Calculations with r2SCAN (shifted to the G0W0@HSE06 gap) in VASP give the median optical transition energy, reflectance at 589 nm and extinction coefficient at 193 nm of 14 crystals of three elements. The table collects the results.

```
crystal,structure,median optical transition energy (eV),reflectance at 589 nm (%),extinction coefficient at 193 nm
SiC2N4,Pn-3m,9.917,4.22,0.000
GeCO4,I-4,16.063,5.37,0.000
SiGeO4,I-4,16.286,3.40,0.000
YAlO3,cubic perovskite,11.445,10.23,0.007
LaSO,Cmce,9.112,14.44,0.873
TiSnO3,P4mm,8.055,16.57,0.963
LaSeO,Cmce,7.436,18.86,1.060
Pb3Te2Se,I4/mmm,2.561,59.09,1.173
Ge3Te2Se,I4/mmm,1.316,74.99,1.211
Si2PN3,P2_1,7.943,19.59,1.230
PbTiO3,P4mm,8.058,16.68,1.421
InAgSe2,I-42d,5.179,24.02,1.466
CaAg2S2,P-3m1,6.702,20.83,1.534
Ge2PN3,P2_1,6.108,26.20,1.719
```

Crystals with a higher reflectance at 589 nm tend to have a lower median optical transition energy. The rule is not strict. Compare GeCO4 and SiC2N4. The reflectance at 589 nm of GeCO4 is higher, at 5.37 % against 4.22 %. Yet its median optical transition energy is higher: 16.063 eV against 9.917 eV. The reflectance at 589 nm spans a range from 3.40 % for SiGeO4 to 74.99 % for Ge3Te2Se.